Here are the density of states near the Fermi level and volume per atom I calculated for 6 crystals of space group P3m1, using PBE+D3 as implemented in GPAW.

```
crystal   DOS within 0.2 eV of the Fermi level (states/eV per atom)  volume per atom (Å³)
Al4PN3                                                        0.053                12.586
Ga4PN3                                                        0.063                13.897
ZnGeAsN                                                       0.517                16.843
In4PN3                                                        0.098                17.886
GaCuS2                                                        0.121                19.090
AlInBiAs                                                      0.151                30.267
```

ZnGeAsN comes out with the highest density of states near the Fermi level in the table (0.517 states/eV per atom), and Al4PN3 with the lowest density of states near the Fermi level (0.053 states/eV per atom). The volume per atom and the density of states near the Fermi level broadly go together here, so that a larger volume per atom usually comes with a higher density of states near the Fermi level. An example that does not follow the pattern is GaCuS2, whose volume per atom of 19.090 Å³ exceeds the 16.843 Å³ of ZnGeAsN, while the density of states near the Fermi level of GaCuS2 (0.121 states/eV per atom) is lower than that of ZnGeAsN (0.517 states/eV per atom).